## Computed elastic constant C11 and elastic constant C33 for crystals of space group R3

Listed below are the elastic constant C11 and elastic constant C33 of 8 crystals of space group R3, as calculated with r2SCAN+rVV10 using the unnamed code.

| crystal | C11 (GPa) | C33 (GPa) |
|---|---|---|
| SnSb2O6 | 80 | 161 |
| Hf3Te5Se | 88 | 34 |
| Mo3Te5Se | 132 | 31 |
| MgHf2ZnO6 | 314 | 242 |
| MgZnSn2O6 | 315 | 240 |
| YSc2AlO6 | 334 | 267 |
| YScAl2O6 | 363 | 271 |
| MgZnGe2O6 | 388 | 300 |

Of the crystals listed, MgZnGe2O6 has the highest elastic constant C33 (300 GPa) and Mo3Te5Se the lowest elastic constant C33 (31 GPa). In general, a higher elastic constant C11 is accompanied by a higher elastic constant C33. One deviation from the trend is found when Mo3Te5Se is compared with SnSb2O6: with a higher elastic constant C11 (132 GPa against 80 GPa), Mo3Te5Se nevertheless has an elastic constant C33 that is lower (31 GPa against 161 GPa). A mean elastic constant C33 of 261 GPa is obtained for the 3 crystals that contain zinc, compared with 153 GPa for the rest.

It should be kept in mind that these calculations give no indication of whether all of the crystals can be prepared. Some of them exist only on paper.